Density and mean nearest-neighbour distance of crystals of space group P-3m1

Here are 10 crystals of space group P-3m1. The columns show density and mean nearest-neighbour distance. These are calculated values. The method is PBE, and the program is GPAW. The atomic mass column needs no calculation. The formula fixes it.

| crystal | mean atomic mass (u) | density (g/cm³) | mean nearest-neighbour distance (Å) |
|---|---|---|---|
| YSc2N3 | 36.8 | 4.89 | 2.31 |
| BaLi2S2 | 43.1 | 3.10 | 2.58 |
| GaInCu2O4 | 47.0 | 6.07 | 1.93 |
| Al2Ru | 51.7 | 5.68 | 2.56 |
| ZrHfNbN3 | 67.4 | 9.75 | 2.24 |
| TaMnP2 | 74.5 | 8.54 | 2.40 |
| Ni2TeSe | 81.0 | 7.91 | 2.57 |
| SrZn2Sb2 | 92.4 | 5.51 | 2.86 |
| ZrHf2Se6 | 102.4 | 7.22 | 2.81 |
| In3CuAu2 | 133.7 | 10.16 | 2.74 |

Among these crystals, SrZn2Sb2 has the largest mean nearest-neighbour distance. GaInCu2O4 has the smallest one. Compare the mean atomic mass with the mean nearest-neighbour distance. Crystals with a higher mean atomic mass mostly have a larger mean nearest-neighbour distance too. This is a tendency, not a rule. An exception is ZrHfNbN3 compared with BaLi2S2. Its mean atomic mass is higher: 67.4 u versus 43.1 u. Its mean nearest-neighbour distance is smaller: 2.24 Å versus 2.58 Å. GaInCu2O4 and YSc2N3 break the tendency too. GaInCu2O4 has the higher mean atomic mass, with 47.0 u against 36.8 u. Yet its mean nearest-neighbour distance is smaller. It is 1.93 Å, against 2.31 Å for YSc2N3.